## Calculated ionisation energy and minimum direct gap of sheets that contain sulfur

We consider 8 sheets that contain sulfur. Their ionisation energy and minimum direct gap were calculated at the rVV10 level with Quantum ESPRESSO 7.5 and are listed in the table. Prior to these calculations, the structures were relaxed with PBE+D3(BJ).

```
crystal                 form  ionisation energy (eV)  minimum direct gap (eV)
Mo2Se3S             2 layers                   4.959                     1.37
PtS2                4 layers                   5.472                     0.99
MoS2                2 layers                   5.550                     1.76
HfSeS               2 layers                   5.810                     1.61
WS2             single layer                   5.816                     1.94
WMoS4           single layer                   5.942                     1.79
Sb2S3               2 layers                   5.986                     1.03
SnS2     parallel, S over Sn                   6.838                     1.49
```

- The data give no clear sign that the minimum direct gap depends on the ionisation energy.
- Averaged over the 3 crystals that contain molybdenum, the ionisation energy is 5.484 eV. For the remaining crystals, the average is 5.984 eV.
- For WMoS4 and Sb2S3, the ionisation energy is nearly the same, 5.942 eV and 5.986 eV, whereas the minimum direct gap differs clearly, 1.79 eV compared with 1.03 eV.